This brief covers 10 crystals that contain aluminium. For each, it gives elastic constant C13, elastic constant C11 and elastic constant C44. The values come from MACE-MPA-0 calculations run in MACE 0.3.16.

```
crystal	C13 (GPa)	C11 (GPa)	C44 (GPa)
AlGaIn2SbAs3 (R3m)	31	85.7	19.6
Ba2AlSbO6 (P4/mmm)	93	246.8	110.1
Al2Ni7Pb2 (P-6m2)	75	190.2	15.1
Al2GaIn3Sb6 (P-4m2)	37	79.0	28.0
AlInBiP (R3m)	37	81.2	16.7
La2ScAlO6 (P4/mmm)	99	318.9	96.2
CrAlMoC (P6_3mc)	124	295.5	104.3
NbAl5Pt2 (I4/mmm)	109	198.2	73.6
Al2FeCo4W (R-3m)	150	371.4	56.8
NbAl (P4/mmm)	151	329.2	102.8
```

The trend is positive. A higher elastic constant C11 usually comes with a higher elastic constant C13. The trend fails for AlGaIn2SbAs3 and Al2GaIn3Sb6. By elastic constant C11, AlGaIn2SbAs3 is ahead: 85.7 GPa against 79.0 GPa. By elastic constant C13, the result is lower for AlGaIn2SbAs3: 31 GPa against 37 GPa. Mean elastic constant C11: 82.0 GPa for the 3 crystals that contain indium, 278.6 GPa for all others.